The table lists the maximum atomic spin moment, formation energy and degree of spin polarisation near the Fermi level of 9 crystals of space group R-3m, calculated with PBEsol in SIESTA. The mean atomic mass is not a calculated result but follows directly from the chemical formula.

```
crystal   max. spin moment of an atom (μB)  formation energy (eV/atom)  degree of spin polarisation (%)  mean atomic mass (u)
CoNiO2                                 2.3                     -0.9499                            98.59                  37.4
FeCo2Pd4                               2.9                      0.0582                            72.32                  85.6
FeCo2Ni4                               2.5                     -0.0004                            67.72                  58.4
Co3Ag2                                 1.7                      0.2881                            66.12                  78.5
AlCoAg2                                1.8                      0.2271                            57.81                  75.4
FeCo2Pt4                               2.9                     -0.0567                            55.86                 136.3
AlCoNi2                                1.6                     -0.1168                            45.14                  50.8
TiCr4C5                                1.3                     -0.1545                            42.17                  31.6
NbCr4C5                                1.4                     -0.0431                            34.81                  36.1
```

Among the listed crystals, the degree of spin polarisation near the Fermi level is highest for CoNiO2 (98.59 %) and lowest for NbCr4C5 (34.81 %). For most pairs of crystals in the table, the one with the higher degree of spin polarisation near the Fermi level also has the larger maximum atomic spin moment. Although the degree of spin polarisation near the Fermi level of CoNiO2 (98.59 %) is higher than that of FeCo2Pt4 (55.86 %), the maximum atomic spin moment of CoNiO2 (2.3 μB) is smaller than that of FeCo2Pt4 (2.9 μB). For FeCo2Ni4 67.72 %, FeCo2Pd4 72.32 %, FeCo2Pt4 55.86 %, the degree of spin polarisation near the Fermi level does not vary monotonically with the position of the exchanged element in its group.